We calculated the volume per atom, refractive index at 193 nm, density and minimum direct gap of 6 crystals that contain scandium with r2SCAN as implemented in VASP, and the values are collected in the table.

| crystal | structure | volume per atom (Å³) | refractive index at 193 nm | density (g/cm³) | minimum direct gap (eV) |
|---|---|---|---|---|---|
| Sc2TaNbO8 | P2 | 11.7 | 2.357 | 5.812 | 4.15 |
| ScB3N4 | P-43m | 7.8 | 2.362 | 3.536 | 3.96 |
| Sc2In2N3F3 | C2 | 13.6 | 1.835 | 5.104 | 2.38 |
| ScAg2BiS4 | P2/m | 20.9 | 1.469 | 5.934 | 1.64 |
| ScAg2SbS4 | P2/m | 20.3 | 1.492 | 5.215 | 1.26 |
| ScAg2AsS4 | P2/m | 19.2 | 1.319 | 5.020 | 0.91 |

On the whole, the minimum direct gap and the refractive index at 193 nm rose together: crystals whose minimum direct gap was larger mostly also had a higher refractive index at 193 nm. For Sc2TaNbO8 and ScB3N4, the relation was reversed: Sc2TaNbO8 had the larger minimum direct gap (4.15 eV, compared with 3.96 eV), yet its refractive index at 193 nm (2.357) was lower than that of ScB3N4 (2.362).